**Computed density of states near the Fermi level, change in volume per atom and distance to the site's neighbours for a set of point defects in crystals that contain nickel**

For 14 point defects in crystals that contain nickel, the density of states near the Fermi level, change in volume per atom and distance to the site's neighbours were calculated with LDA using VASP, and the results are given below.

| crystal | crystal structure | defect | DOS within 0.4 eV of the Fermi level (states/eV per atom) | change in volume (%) | mean distance to neighbours (Å) |
|---|---|---|---|---|---|
| NiRu | R-3m | 6.25% Pt, −0.8% biaxial strain in the (0001) plane | 1.3 | 0.97 | 2.59 |
| NiPd | R-3m | 12.5% Al | 1.3 | 0.99 | 2.60 |
| NiCu2Au | P2/m | 25% Li | 0.6 | -3.16 | 2.54 |
| TiNiCu | I4mm | Pd-doped, cell of 27 atoms | 0.5 | 1.45 | 2.58 |
| Al8Co3Ni4Rh | P4/mmm | 12.5% Cd | 0.5 | 2.99 | 2.79 |
| Ni2Cu2N | P4/mmm | 25% Al | 0.5 | 1.89 | 1.92 |
| Al4Ni2AgRu | P4/mmm | Li-doped, cell of 32 atoms | 0.4 | -1.15 | 2.53 |
| LaNiBN | P4/nmm | Zn-doped, cell of 32 atoms | 0.4 | 1.14 | 2.17 |
| AlNi | CsCl type | In-doped, cell of 32 atoms | 0.4 | 1.83 | 2.55 |
| Ni3PtSi4 | R3 | 25% Ge | 0.4 | 2.82 | 2.66 |
| CoNi3Si8 | C2/m | Zn-doped, cell of 36 atoms | 0.3 | 2.38 | 2.43 |
| NiPdSi | P-62m | Sn-doped, cell of 27 atoms | 0.2 | 2.77 | 2.59 |
| Al6NiAg2Pt | Cm | 8.33% Si | 0.2 | -0.37 | 2.82 |
| Co2NiSi6 | P-3m1 | 4.17% Ge | 0.2 | 0.57 | 2.53 |

The distance to the site's neighbours ranges from 1.92 Å for Ni2Cu2N with 25% Al to 2.82 Å for Al6NiAg2Pt with 8.33% Si. When the crystals are ordered by change in volume per atom, the values of the distance to the site's neighbours show no clear trend.